Set: 12 crystals of space group P3m1 that contain sulfur. Quantities: volume per atom, elastic constant C13 and bulk modulus. Source: PET-OMat-S calculations in UPET. The mean atomic mass is not a calculated result. It follows from the formula. Whether each crystal can be made is not known from these calculations. Some are paper structures only.

| crystal | volume per atom (Å³) | C13 (GPa) | bulk modulus (GPa) | mean atomic mass (u) |
|---|---|---|---|---|
| MgCdSeS | 26.5 | 32.67 | 48 | 62 |
| Zn6Se5S | 23.1 | 31.44 | 57 | 68 |
| Zn5HgS6 | 21.2 | 39.62 | 65 | 60 |
| Mn4Hg2SeS5 | 24.5 | 41.91 | 55 | 72 |
| ZnCd5Se3S3 | 27.0 | 35.44 | 50 | 80 |
| Be3HgSeS3 | 17.6 | 45.75 | 72 | 50 |
| ZnCdHgS3 | 24.4 | 37.49 | 55 | 79 |
| BeHgS2 | 20.0 | 43.35 | 63 | 68 |
| Mg3Cd4HgSe4S4 | 26.9 | 34.18 | 49 | 73 |
| Zn2CdTeS2 | 25.1 | 32.92 | 50 | 72 |
| Zn5HgSe2S4 | 22.4 | 35.61 | 60 | 68 |
| Hg4Se3S | 29.9 | 28.89 | 43 | 134 |

A higher bulk modulus usually goes with a higher elastic constant C13 in this table. Zn6Se5S goes against this. Its bulk modulus is higher than that of ZnCd5Se3S3 (57 GPa against 50 GPa). Yet its elastic constant C13 is lower (31.44 GPa against 35.44 GPa). The elastic constant C13 spans from 28.89 GPa for Hg4Se3S to 45.75 GPa for Be3HgSeS3.